The band gap and density of crystals that contain chlorine

The table below lists the band gap and density of 19 crystals that contain chlorine. All values were calculated with PBEsol in Quantum ESPRESSO.

```
crystal,structure,band gap (eV),density (g/cm³)
RbK2ScCl6,Fm-3m,4.13,2.13
Na3Cl2F,I4/mmm,4.86,2.28
RbKCl2,R-3m,4.99,2.50
Li4BrCl3,C2/m,5.46,2.60
Na2MnCl4,Pbam,1.87,2.61
Mg2Cr2P2BrCl,Cmm2,0.00,2.94
Cs3NaCl4,Pm-3m,4.07,3.09
Cs2NaLaCl6,Fm-3m,5.08,3.27
BaSrCl4,P4/mmm,5.06,3.43
Rb4I3Cl,Pm-3m,3.95,3.44
RbKInCuCl6,R-3m,0.00,3.45
CsVCl3,P6_3/mmc,0.00,3.76
Cs2GePbCl6,Fm-3m,1.20,3.98
BaHCl,P4/nmm,3.05,4.31
CdSnPbCl6,P312,1.65,4.32
CsTlCl3,Fm-3m,0.70,4.39
KAg3Cl4,Pm-3m,0.93,4.74
Ti2NCl,P-3m1,0.00,4.83
NiAgPCl,R3m,0.00,5.92
```

Of the crystals in the table, NiAgPCl has the highest density, at 5.92 g/cm³, and RbK2ScCl6 has the lowest, at 2.13 g/cm³. As a general tendency, the band gap and the density move in opposite directions: crystals whose band gap is larger usually have a lower density. One exception is BaHCl compared with Mg2Cr2P2BrCl: its band gap is larger, 3.05 eV against 0.00 eV, but its density of 4.31 g/cm³ is higher than the 2.94 g/cm³ of Mg2Cr2P2BrCl. If only the 4 crystals that contain sodium are considered, the mean density is 2.81 g/cm³. The remaining crystals give a mean of 3.78 g/cm³.